This report covers 15 crystals of four elements. Their volume per atom and Debye temperature were obtained from SevenNet-0 calculations carried out in SevenNet and are given in the following table.

| crystal | structure | volume per atom (Å³) | elastic Debye temperature (K) |
|---|---|---|---|
| AlGaInAs3 | P3m1 | 25.6 | 244.4 |
| AlAgRhRu | F-43m | 15.0 | 158.1 |
| AlB2BiO6 | C2 | 14.7 | 265.6 |
| HfCd2SiN4 | Pc | 14.1 | 361.5 |
| Al2GeSnO6 | R3 | 10.5 | 526.5 |
| Al4NiAgRu2 | R-3m | 13.8 | 316.6 |
| SrHf2PbO6 | Amm2 | 14.2 | 399.9 |
| K2TiWO6 | P4/mmm | 12.6 | 621.3 |
| Mg6TeSeS4 | P3m1 | 25.4 | 282.4 |
| AlAu2PbO4 | P-6m2 | 14.2 | 232.8 |
| MnCr4FeS8 | F-43m | 17.9 | 316.1 |
| NaLiTa2O6 | Cmmm | 11.9 | 547.6 |
| Sc2TiBiO6 | R3 | 12.8 | 405.6 |
| Mg2Cd2TeSe3 | P3m1 | 30.1 | 186.2 |
| Al3BSbAs3 | Ima2 | 22.1 | 311.8 |

On the whole, Debye temperature and volume per atom move in opposite directions across the table, although individual crystals depart from this. Al3BSbAs3 and AlAu2PbO4 form an exception: the higher Debye temperature belongs to Al3BSbAs3 (311.8 K, compared with 232.8 K), whereas its volume per atom (22.1 Å³) is larger than that of AlAu2PbO4 (14.2 Å³). Another exception concerns AlGaInAs3 and AlAgRhRu. With a Debye temperature of 244.4 K, AlGaInAs3 exceeds AlAgRhRu (158.1 K) in this respect, but its volume per atom (25.6 Å³) is larger than that of AlAgRhRu (15.0 Å³). The values of Debye temperature are bounded by those of K2TiWO6 and AlAgRhRu, at 621.3 K and 158.1 K respectively. Al4NiAgRu2 and Al3BSbAs3 have nearly the same Debye temperature (316.6 K and 311.8 K) but clearly different values of volume per atom (13.8 Å³ and 22.1 Å³). Taking separately the 7 crystals that contain oxygen, one obtains a mean Debye temperature of 428.5 K. The other crystals give a mean of 272.1 K.